### Calculated volume per atom and maximum atomic spin moment of crystals of space group Pnma

For 10 crystals of space group Pnma, the table gives volume per atom and maximum atomic spin moment as calculated with PBE in VASP 6.6.1.

```
crystal	volume per atom (Å³)	max. spin moment of an atom (μB)
TaNiC2	9.66	0.0
LaNiSiGe	19.03	0.0
CrNi3Ge2	12.74	2.8
Ni2Ag3Sn2	17.44	0.0
Sc3MnGe3	18.26	2.6
NbCoB2	9.66	0.0
TaNiAs	14.33	0.0
YGa3Ni	17.51	0.0
HfFeSi	14.54	0.0
YMnAl3	18.39	2.0
```

In this table, maximum atomic spin moment and volume per atom show no clear relation. Calculated with PBE, volumes are usually a little larger than measured and densities a little smaller.